Overview of the calculated net spin moment per atom and band gap of crystals that contain zinc

The table lists the calculated net spin moment per atom and band gap of 11 crystals that contain zinc. All values were obtained with r2SCAN in GPAW.

| crystal | structure | net moment per atom (μB) | band gap (eV) |
|---|---|---|---|
| MnZn4 | Im-3m | 0.00 | 0.0 |
| MnZnC2O6 | R-3 | 0.50 | 3.2 |
| MnZn | CsCl type | 1.90 | 0.0 |
| Sc4MnZnSe8 | F-43m | 0.36 | 0.6 |
| ZnCr4CoO8 | F-43m | 1.07 | 1.8 |
| Rb2ZnNiCl6 | P-3m1 | 0.20 | 2.6 |
| Mn3ZnTe4 | P-43m | 1.88 | 0.4 |
| MnZnS2 | P3m1 | 1.25 | 1.3 |
| Zn2Co3O8 | P6_3mc | 0.23 | 0.4 |
| MgZnCo2F10 | C2 | 0.57 | 1.3 |
| Zn5CuO6 | P3m1 | 0.08 | 0.0 |

Of the crystals listed, MnZn has the largest net spin moment per atom (1.90 μB) and MnZn4 the smallest net spin moment per atom (0.00 μB). Within this set, the net spin moments per atom and band gaps show no evident correlation.